For 10 point defects in crystals that contain phosphorus, the distance to the site's neighbours and change in volume per atom were calculated with PBEsol, using GPAW. The table collects the results.

```
crystal  crystal structure                      defect  mean distance to neighbours (Å)  change in volume (%)
WP                 WC type                       25% S                           2.4477                 -0.20
Al2AsP                 R3m  Ge-doped, cell of 28 atoms                           2.4432                  0.34
Al2PN                 P3m1                    11.1% Si                           2.3515                 -0.05
AlP               wurtzite  Zn-doped, cell of 36 atoms                           2.3535                 -0.27
In4As3P               Amm2                      25% Pb                           2.7406                  5.68
Al3As2P               P3m1                    8.33% Sn                           2.5994                  1.59
TaNbP2                  Cm                    16.7% Ge                           2.6054                  1.82
YP               rock salt                      25% Zr                           2.7464                 -5.66
In2AsP               P-4m2                    12.5% Cd                           2.5563                 -0.60
HfRuP                P-62m   B-doped, cell of 27 atoms                           2.5205                 -1.13
```

For these crystals, the change in volume per atom and the distance to the site's neighbours appear unrelated. The 4 crystals that contain aluminium have a mean distance to the site's neighbours of 2.4369 Å, the others one of 2.6028 Å.